Crystals of three elements and their calculated birefringence and refractive index

We take 8 crystals of three elements and compare their birefringence and refractive index, calculated with PBEsol using VASP.

| crystal | birefringence, extraordinary less ordinary index | long-wavelength refractive index |
|---|---|---|
| Be2TeSe (I-42d) | 0.004 | 2.64 |
| Na4Br3F (Pm-3m) | 0.000 | 1.63 |
| RbNaF2 (P4/mmm) | -0.006 | 1.43 |
| LuGaO3 (R3c) | -0.041 | 2.08 |
| SnSiO4 (P321) | -0.045 | 1.60 |
| LaScO3 (P3m1) | -0.053 | 2.25 |
| Hf3SnO8 (P-4m2) | -0.089 | 2.27 |
| LaAlO3 (P3m1) | -0.110 | 2.16 |

In this table, birefringence and refractive index show no clear relation.